## Results for films that contain cadmium: surface energy and mean nearest-neighbour distance

This table contains 12 films that contain cadmium. Their surface energy and mean nearest-neighbour distance were not taken from experiment but calculated with MACE-MPA-0 in MACE.

| crystal | crystal structure | film | surface energy (J/m²) | mean nearest-neighbour distance (Å) |
|---|---|---|---|---|
| MgCdO2(10-10) | R-3m | 5.4 Å | 1.374 | 2.016 |
| Li2ZnCdP2(11-20) | R3m | 8.4 Å | 0.530 | 2.485 |
| LiCd(10-10) | R-3m | 4.3 Å | 0.541 | 2.917 |
| CdPtPb(110) | half-Heusler | 4.6 Å | 0.513 | 2.782 |
| Zn2CdSe3(010) | Imm2 | 18.7 Å | 0.306 | 2.501 |
| Zn2CdS3(100) | I-4m2 | 7.9 Å | 0.378 | 2.355 |
| CdSe(10-10) | wurtzite | 7.6 Å | 0.232 | 2.625 |
| BeCd4Te3Se2(010) | Cm | 4.3 Å | 0.159 | 2.519 |
| Ga4CdAs4Se(11-20) | R3m | 4.1 Å | 0.431 | 2.458 |
| MgZnCdO3(11-20) | P3m1 | 8.4 Å | 0.834 | 1.988 |
| La2CdSi(010) | Amm2 | 9.1 Å | 0.786 | 2.928 |
| ZnCd4Te5(100) | Imm2 | 4.6 Å | 0.144 | 2.725 |

The largest mean nearest-neighbour distance in the table is found for La2CdSi(010) (2.928 Å), the smallest for MgZnCdO3(11-20) (1.988 Å). When the crystals are ordered by mean nearest-neighbour distance, the values of the surface energy show no clear trend. The mean nearest-neighbour distance of MgCdO2(10-10) is 2.016 Å and that of MgZnCdO3(11-20) is 1.988 Å, so the two are close in this respect. Their surface energy, however, is 1.374 J/m² and 0.834 J/m² respectively.